For 11 crystals of space group Fm-3m that contain antimony, the minimum direct gap, density and lattice parameter a are given in the following table. The values were obtained from calculations with r2SCAN in the unnamed plane-wave code.

```
crystal     minimum direct gap (eV)  density (g/cm³)  a (Å)
Cs2InSbBr6                     0.26              4.1  11.67
Ca6BiSbN2                      0.74              4.3   9.73
Cs3Sb                          1.51              4.4   9.22
Cs2LiSbI6                      2.42              4.4  12.01
Rb2LiSbI6                      2.43              4.1  11.93
K2LiSbI6                       2.44              3.8  11.89
Ba2SbPO6                       3.19              6.6   8.08
ScPb2SbO6                      3.25              8.4   8.11
Ba2LuSbO6                      4.40              7.6   8.36
Ba2YSbO6                       4.76              6.4   8.43
Ba2LaSbO6                      4.94              6.4   8.67
```

Of all crystals in the table, ScPb2SbO6 has the highest density, 8.4 g/cm³, while K2LiSbI6 has the lowest density, 3.8 g/cm³. As a rule, crystals with a larger lattice parameter a are seen to have a lower density, although there are exceptions. The trend does not hold everywhere. Compared with Cs2InSbBr6, Cs2LiSbI6 has a larger lattice parameter a (12.01 Å against 11.67 Å), but its density is higher (4.4 g/cm³ against 4.1 g/cm³). For the 5 crystals that contain oxygen, the density averages 7.1 g/cm³. The remaining crystals average 4.2 g/cm³.